Table of volume per atom, formation energy, maximum atomic spin moment and density for crystals that contain iron

Calculations with SCAN+rVV10, performed in VASP 6.6.1, provide the volume per atom, formation energy, maximum atomic spin moment and density of the 10 crystals that contain iron tabulated below.

| crystal | volume per atom (Å³) | formation energy (eV/atom) | max. spin moment of an atom (μB) | density (g/cm³) |
|---|---|---|---|---|
| FeO (rock salt) | 9.58 | −1.3240 | 3.68 | 6.2 |
| Ti2FeNiO6 (R3) | 10.08 | −2.6457 | 3.68 | 5.0 |
| FeCo2Ni (P2/m) | 10.77 | −0.0763 | 2.90 | 9.0 |
| Hf2FeNiO6 (R3) | 11.20 | −2.8183 | 3.66 | 8.4 |
| BiFeO3 (R3c) | 12.22 | −1.5046 | 3.96 | 8.5 |
| TaFePb2O6 (Pmm2) | 13.00 | −2.0543 | 4.13 | 9.5 |
| FeNiPt2 (P2/m) | 13.19 | −0.2832 | 3.24 | 15.9 |
| FeNiPd2 (P2/m) | 13.19 | −0.0817 | 3.27 | 10.3 |
| FeS (rock salt) | 15.30 | −0.3281 | 3.61 | 4.8 |
| FeSe (rock salt) | 17.60 | −0.0197 | 3.53 | 6.4 |

Ordering the crystals by maximum atomic spin moment shows that the formation energy mostly runs the other way. Those with a larger maximum atomic spin moment usually have a lower formation energy. A counterexample is provided by BiFeO3 and Hf2FeNiO6. The former has the larger maximum atomic spin moment, 3.96 μB as opposed to 3.66 μB, but the higher formation energy, −1.5046 eV/atom as opposed to −2.8183 eV/atom. Among the entries, TaFePb2O6 has the largest maximum atomic spin moment, at 4.13 μB, and FeCo2Ni has the smallest maximum atomic spin moment, at 2.90 μB. A comparison of group means shows that the 5 crystals that contain oxygen average 3.82 μB in maximum atomic spin moment, and the others 3.31 μB.